**Table of band gap on the k-point mesh and net spin moment per atom, crystals that contain chromium**

This table holds calculated band gap on the k-point mesh and net spin moment per atom for 14 crystals that contain chromium. The calculations used r2SCAN as implemented in VASP. The structures used here were first relaxed with PBE+U. Zero stands for any gap under 0.1 eV. The mean atomic mass requires no calculation beyond the formula.

| crystal | structure | gap on the k-point mesh (eV) | mean atomic mass (u) | net moment per atom (μB) |
|---|---|---|---|---|
| Ba2CrP2O9 | P2_1/m | 0.00 | 38.04 | 0.1 |
| Mn3ZnCr8O16 | C222 | 2.08 | 32.22 | 0.2 |
| KCrSi3O8 | P-1 | 2.14 | 23.33 | 0.2 |
| CrOsO4 | C2/m | 0.00 | 51.04 | 0.3 |
| NaV2CrO7 | P2/c | 1.48 | 26.26 | 0.3 |
| CsRbCr2F10 | P2_1 | 0.70 | 36.60 | 0.3 |
| Cr4FePbO8 | I-4m2 | 0.00 | 42.79 | 0.3 |
| Rb4Cr5O12 | P1 | 0.25 | 37.80 | 0.5 |
| BaCr3O7 | Pmmn | 0.00 | 36.85 | 0.5 |
| NaNbCr2O6 | R3 | 1.79 | 31.59 | 0.6 |
| La3Cr5PbO14 | P321 | 0.21 | 48.17 | 0.7 |
| VMnCr2O8 | C2/m | 0.18 | 28.16 | 0.7 |
| Cr3CdNi8O16 | P-4m2 | 0.00 | 35.50 | 0.7 |
| Mn6CrBiO12 | Cm | 0.00 | 39.13 | 1.4 |

In most cases, the band gap on the k-point mesh is smaller where the mean atomic mass is higher. La3Cr5PbO14 runs against this: its mean atomic mass is higher than that of BaCr3O7 (48.17 u against 36.85 u), yet its band gap on the k-point mesh is larger (0.21 eV against 0.00 eV).